### Calculated net spin moments per atom for crystals that contain chlorine

Values of net spin moments per atom for 14 crystals that contain chlorine. They were calculated in the unnamed code with r2SCAN. Before these calculations, all structures had been relaxed with PBEsol. Mean atomic mass comes from the formula alone, not from the calculations.

```
crystal             net moment per atom (μB)  mean atomic mass (u)
RbFeCl4 (P4/mmm)                       0.000                    47
Tl4MoPbCl12 (R-3m)                     0.103                    86
Mn2PCl (Cm)                            0.000                    44
K4MoPbCl12 (R-3m)                      0.109                    49
Na2MnCl4 (Pbam)                        0.714                    35
CsCuBrCl2 (Cmcm)                       0.200                    69
NbVAs2Cl2 (P2/m)                       0.000                    61
Sr2FeClO3 (P4/nmm)                     0.676                    45
CsCrCl3 (C2/m)                         0.800                    58
CsNiCl3 (P6_3/mmc)                     0.400                    60
Cs2CrFeCl6 (C2/m)                      0.756                    59
NbCrAs2Cl2 (P2/m)                      0.000                    61
Cs4MoPbCl12 (R-3m)                     0.109                    70
Rb4MoPbCl12 (R-3m)                     0.110                    59
```

The series K4MoPbCl12 0.109 μB, Rb4MoPbCl12 0.110 μB, Cs4MoPbCl12 0.109 μB replaces one element by the next one down its group. The net spin moment per atom goes up at some steps and down at others. No clear trend connects net spin moment per atom with mean atomic mass for these crystals. Split the table by whether the crystals contain chromium. The 3 that do have a mean net spin moment per atom of 0.519 μB. The others average 0.220 μB.